Density of states near the Fermi level and distance to the site's neighbours computed for a set of point defects in crystals that contain germanium

This table holds the density of states near the Fermi level and distance to the site's neighbours for 16 point defects in crystals that contain germanium. None of it is measured: the numbers were computed with r2SCAN, using GPAW 26.7.0.

| crystal | crystal structure | defect | DOS within 0.4 eV of the Fermi level (states/eV per atom) | mean distance to neighbours (Å) |
|---|---|---|---|---|
| PdPt3Si2Ge2 | Pm | 25% Al | 0.23 | 2.663 |
| Si3Ge4C | R3m | As-doped, cell of 32 atoms | 0.10 | 2.405 |
| Ge | diamond | S-doped, cell of 54 atoms | 0.10 | 2.526 |
| NbGeC2 | P3m1 | 25% Ta | 0.29 | 2.061 |
| LaRhGe3 | I4mm | 16.7% Sb | 0.31 | 2.560 |
| Ca2GeSn | Amm2 | 25% In | 0.33 | 2.755 |
| BaAg2Ge2 | I4/mmm | 25% Ga | 0.37 | 2.683 |
| Ta5Ge3 | I4/mcm | 16.7% As | 0.41 | 2.801 |
| Si3GeC2 | I-4m2 | As-doped, cell of 30 atoms | 0.11 | 2.308 |
| Si3GeSnC3 | Pm | 8.33% B | 0.06 | 2.006 |
| Si4GeSn3 | P-43m | As-doped, cell of 32 atoms | 0.16 | 2.504 |
| Pt2Ir2Si3Ge | Pm | 16.7% As | 0.19 | 2.635 |
| Ge3Sn | P3m1 | 25% P | 0.21 | 2.453 |
| W4Si5Ge3 | Amm2 | 20% Al | 0.24 | 2.674 |
| Si4Ge3Sn | P3m1 | 6.25% Al | 0.09 | 2.441 |
| SiGeSn | P3m1 | 12.5% B | 0.13 | 2.202 |

The density of states near the Fermi level ranges from 0.06 states/eV per atom for Si3GeSnC3 with 8.33% B up to 0.41 states/eV per atom for Ta5Ge3 with 16.7% As. There is a rough trend in the table: a larger distance to the site's neighbours mostly comes with a higher density of states near the Fermi level. Take S-doped Ge (distance to the site's neighbours 2.526 Å, density of states near the Fermi level 0.10 states/eV per atom) and NbGeC2 with 25% Ta (distance to the site's neighbours 2.061 Å, density of states near the Fermi level 0.29 states/eV per atom). The first has the larger distance to the site's neighbours, but its density of states near the Fermi level is lower, which goes against the trend. Averaged over the 9 crystals that contain silicon, the density of states near the Fermi level is 0.15 states/eV per atom, compared with 0.29 states/eV per atom for the remaining ones.